# Calculated volume per atom and formation energy of crystals of space group R3m that contain oxygen

The data set covers 12 crystals of space group R3m that contain oxygen. For each of them the table gives the volume per atom and formation energy, calculated with MACE-MPA-0 in MACE 0.3.16.

\begin{tabular}{lrr}
\hline
crystal & volume per atom (Å³) & formation energy (eV/atom) \\
\hline
MgCu2O4 & 10.55 & -1.186 \\
Zn3Cd2O5 & 14.13 & -1.356 \\
Li2ZrAlBO6 & 12.72 & -2.603 \\
ZrSi3O8 & 20.26 & -2.963 \\
InAgO2 & 14.75 & -1.079 \\
CaRu2PbO6 & 12.73 & -1.413 \\
Sn3CO8 & 23.09 & -1.118 \\
KTaO3 & 13.11 & -2.816 \\
TiSi3O8 & 18.97 & -2.980 \\
HfSi3O8 & 20.02 & -3.030 \\
TiGeSn2O8 & 26.50 & -1.911 \\
SrZrHfSnO6 & 14.90 & -3.033 \\
\hline
\end{tabular}

Of all the crystals here, InAgO2 has the highest formation energy (-1.079 eV/atom) and SrZrHfSnO6 the lowest formation energy (-3.033 eV/atom). Knowing the formation energy of a crystal in this table tells little about its volume per atom. I split the table into the 3 crystals that contain silicon and the others. The mean formation energy is -2.991 eV/atom for the first group and -1.835 eV/atom for the second.